We calculated the Poisson's ratio and shear modulus of 13 crystals of space group P-6m2. The method was PET-OMat-S, and the program was UPET 0.3.1.

```
crystal,Poisson's ratio,shear modulus (GPa)
Nb5C2N3,0.246,179
TiNb2CN2,0.250,164
WP2,0.264,64
Lu2NiSi3,0.302,45
La2Zn2CoNi7,0.309,53
W5MoN6,0.335,134
In3Ni6Cu2Ag,0.338,41
AlCu2Ag,0.340,39
CoCuAg2,0.360,36
Y2MgC2,0.376,23
InNi9Sn2,0.417,21
CdNi2Au2Ge,0.433,18
Ni2SeS,0.434,16
```

The table shows a trend. When the shear modulus is higher, the Poisson's ratio is mostly lower. Among the departures from this tendency is W5MoN6. Its shear modulus of 134 GPa exceeds the 45 GPa of Lu2NiSi3, whereas its Poisson's ratio (0.335) is higher than the 0.302 found for Lu2NiSi3. Group the crystals that contain nitrogen. There are 3 of them, with a mean shear modulus of 159 GPa. The others average 36 GPa.